Calculations with AM05 in VASP gave the densities of states near the Fermi level of 9 crystals of space group C2 that contain tin. The table shows the results. The geometries come from an earlier relaxation with PBEsol. The mean atomic mass is set by the formula of each crystal. The calculations do not affect it.

```
crystal,DOS within 0.2 eV of the Fermi level (states/eV per atom),mean atomic mass (u)
Au5Sn,0.28,183.93
AuPtSn6Bi2,0.43,152.23
AgAuSn6Bi2,0.47,143.51
AuPdSn6Bi2,0.45,143.36
CuAuSn6Bi2,0.46,139.07
NiAuSn6Bi2,0.47,138.59
In5Sn,0.47,115.47
Ag5Sn,0.27,109.68
Cu5Sn,0.29,72.74
```

The series Cu5Sn 0.29 states/eV per atom, Ag5Sn 0.27 states/eV per atom, Au5Sn 0.28 states/eV per atom changes one element down a group. Its density of states near the Fermi level follows no single direction. The density of states near the Fermi level and the mean atomic mass appear unrelated in this table. The mean density of states near the Fermi level is 0.46 states/eV per atom for the 5 crystals that contain bismuth. It is 0.33 states/eV per atom for the remaining ones.